Listed below are the elastic constant C11 and shear modulus of 10 crystals that contain oxygen. All values were calculated with MACE-MPA-0 using MACE.

| crystal | structure | C11 (GPa) | shear modulus (GPa) |
|---|---|---|---|
| NaSbO3 | cubic perovskite | 330.33 | 100 |
| Li2NbSbO6 | R-3 | 252.53 | 92 |
| TiRuO4 | I4_1md | 389.84 | 75 |
| Mg2SnO4 | spinel | 204.27 | 68 |
| SrAs2O6 | P-31m | 260.12 | 56 |
| Lu2CuO4 | I4/mmm | 305.41 | 55 |
| Na2ReMoO6 | R-3 | 202.59 | 43 |
| MgZn5O6 | P3m1 | 191.64 | 41 |
| Ca2ScAuO4 | P4/mmm | 233.87 | 33 |
| KSbO2 | R-3m | 138.36 | 32 |

A tendency is seen for the elastic constant C11 to be higher in crystals whose shear modulus is higher. This does not hold for Li2NbSbO6 and Lu2CuO4. The shear modulus of Li2NbSbO6 is higher, 92 GPa against 55 GPa, while its elastic constant C11 is lower, 252.53 GPa against 305.41 GPa. The 3 crystals that contain antimony have a mean shear modulus of 75 GPa, the others one of 53 GPa.